Using tblite 0.8.0 at the GFN1-xTB level, we have calculated the density and mean nearest-neighbour distance of 14 crystals of space group P-4m2. The results are collected in the table below. Values of the mean atomic mass are derived from the formula rather than from the calculations.

```
crystal     density (g/cm³)  mean atomic mass (u)  mean nearest-neighbour distance (Å)
Ga4AsP3                4.05                    56                               2.4505
AlGa7As8               4.86                    70                               2.4860
Ge3C                   5.22                    57                               2.2296
GeC3                   5.23                    27                               1.7155
Ag2BrCl                4.64                    83                               2.6557
AlGaAsP                3.78                    51                               2.4184
Al3GaIn2P6             3.40                    47                               2.4249
Al4AsP3                2.67                    34                               2.3956
Al2Ga2As3N             4.58                    54                               2.3039
CuAgBr2                4.95                    83                               2.5712
AlB3N4                 3.34                    14                               1.6321
In4AsP3                4.83                    78                               2.5888
In4As3P                5.36                    89                               2.6132
TaW7                  17.62                   183                               2.6545
```

In broad terms, the mean atomic mass tends to be higher where the mean nearest-neighbour distance is larger. Comparing Al3GaIn2P6 with Ge3C illustrates a departure from the trend. With a mean nearest-neighbour distance of 2.4249 Å against 2.2296 Å, Al3GaIn2P6 might be expected to follow the pattern, yet its mean atomic mass of 47 u is lower than the 57 u found for Ge3C.

These calculations give no indication of whether each crystal can be synthesised, and some of them have so far been proposed only on paper.